### Table of electron affinity, band gap and ionisation energy for films that contain tellurium

The table below lists the electron affinity, band gap and ionisation energy of 15 films that contain tellurium, all calculated with r2SCAN in VASP. Prior to computing the properties, each structure was relaxed with PBEsol.

| crystal | crystal structure | film | electron affinity (eV) | band gap (eV) | ionisation energy (eV) |
|---|---|---|---|---|---|
| Mg3TeSeS(100) | Imm2 | 8.5 Å | 3.066 | 2.8 | 5.8 |
| MgCdTeS(11-20) | R3m | 8.6 Å | 3.729 | 2.3 | 6.1 |
| CdTe(110) | zinc blende | 11.4 Å | 3.666 | 1.8 | 5.5 |
| MgCd4Te3Se2(100) | I-4m2 | 6.7 Å | 3.669 | 1.8 | 5.4 |
| Pb2TeSe(11-20) | R-3m | 4.4 Å | 3.348 | 1.5 | 4.9 |
| Zn3Hg2Te5(100) | I-4m2 | 6.6 Å | 3.816 | 1.3 | 5.1 |
| Sb4Te3Se3(010) | C2/m | 8.3 Å | 4.019 | 1.0 | 5.0 |
| CdHg2Te3(010) | – | 14 Å, Te at the surface | 4.337 | 0.9 | 5.2 |
| GeSnTeS(11-20) | R3m | 8.3 Å | 3.967 | 0.8 | 4.8 |
| SnPbTe2(11-20) | R-3m | 9.0 Å | 3.848 | 0.8 | 4.7 |
| Te2Se(100) | C2 | 10.8 Å | 4.101 | 0.8 | 4.9 |
| Ge3TeSeS(010) | Cm | 5.9 Å | 4.186 | 0.7 | 4.8 |
| GeSnTe2(110) | P4/mmm | 12.2 Å | 3.810 | 0.3 | 4.1 |
| InTe(101) | I4/mcm | 8.1 Å | 4.000 | 0.3 | 4.3 |
| BiSbTe4(010) | C2/m | 9.2 Å | 3.974 | 0.2 | 4.2 |

There is a general tendency for the band gap to be larger where the ionisation energy is higher. This does not hold for CdHg2Te3(010) compared with Pb2TeSe(11-20). With a higher ionisation energy, 5.2 eV versus 4.9 eV, CdHg2Te3(010) nonetheless has a smaller band gap, 0.9 eV versus 1.5 eV.

With 6.1 eV, MgCdTeS(11-20) shows the highest ionisation energy in the table, while the lowest ionisation energy, 4.1 eV, belongs to GeSnTe2(110). The 3 crystals that contain magnesium have a mean ionisation energy of 5.8 eV, compared with 4.8 eV for the rest.